Listed are 12 crystals that contain vanadium and their band gap on the k-point mesh and maximum atomic spin moment. The calculations used r2SCAN and were carried out in VASP. The crystal structures were relaxed beforehand with PBE+U. Zero stands for any gap under 0.1 eV. No calculation lies behind the mean atomic mass. It follows directly from the formula.

| crystal | gap on the k-point mesh (eV) | max. spin moment of an atom (μB) | mean atomic mass (u) |
|---|---|---|---|
| Na4V2NiO6 (C2/m) | 0.7 | 1.66 | 26.8 |
| VCoO3F2 (Cmcm) | 0.8 | 3.13 | 28.0 |
| KBa2V2O7 (I4mm) | 0.0 | 0.62 | 44.0 |
| V2NiCuO7 (C2) | 1.1 | 1.66 | 30.6 |
| NaLi2V6O12 (P-3) | 0.0 | 1.50 | 25.5 |
| VSO4F (Pnma) | 0.6 | 1.87 | 23.7 |
| Ba5V2BiO10 (Cm) | 0.4 | 1.70 | 64.3 |
| RbVAgO3 (Cmcm) | 1.0 | 1.04 | 48.7 |
| SrLi2V2O7 (Cmcm) | 0.4 | 0.00 | 26.3 |
| Ca4VMn2O10 (I4/mmm) | 0.0 | 3.13 | 28.3 |
| Ba3Li2V4O13 (I4/mmm) | 0.0 | 0.80 | 38.1 |
| V2FeGe2O8 (P2_1/c) | 0.1 | 3.69 | 33.2 |

Crystals that contain barium, 3 in all, average 0.1 eV in band gap on the k-point mesh, against 0.5 eV for the rest. Sorted by maximum atomic spin moment, the crystals show no orderly pattern in their band gaps on the k-point mesh.

These are calculated crystals, and the calculations do not show that all of them can be made. Some have never existed outside of paper.